Using PBEsol as implemented in GPAW 26.7.0, the density of states near the Fermi level and work function were calculated for 7 films that contain molybdenum. The results are shown below. The crystal structures used here had been relaxed beforehand with r2SCAN.

| crystal | crystal structure | film | DOS within 0.2 eV of the Fermi level (states/eV per atom) | work function (eV) |
|---|---|---|---|---|
| MoB2(11-20) | P6/mmm | 6.0 Å | 0.521 | 5.404 |
| V6Mo(11-20) | R-3 | 11.1 Å | 1.515 | 4.182 |
| Ti3MoN2(010) | Imm2 | 8.3 Å | 0.871 | 3.611 |
| TiMoC2(10-10) | R-3m | 3.5 Å | 0.632 | 3.971 |
| Ti2Mo3(100) | C2/m | 6.3 Å | 1.299 | 3.437 |
| WMoC(100) | Pca2_1 | 6.0 Å | 0.683 | 4.373 |
| MoSiC2(11-20) | P3m1 | 4.6 Å | 0.487 | 4.686 |

Looking down the density of states near the Fermi level column, the largest value belongs to V6Mo(11-20) (1.515 states/eV per atom) and the smallest to MoSiC2(11-20) (0.487 states/eV per atom). Crystals with a larger work function mostly have a lower density of states near the Fermi level.

Check V6Mo(11-20) and Ti3MoN2(010) for yourself. V6Mo(11-20) has the larger work function (4.182 eV, against 3.611 eV for Ti3MoN2(010)), yet its density of states near the Fermi level (1.515 states/eV per atom) is higher than that of Ti3MoN2(010) (0.871 states/eV per atom). Averaged over the 3 crystals that contain carbon, the density of states near the Fermi level is 0.601 states/eV per atom, against 1.051 states/eV per atom for the remaining crystals.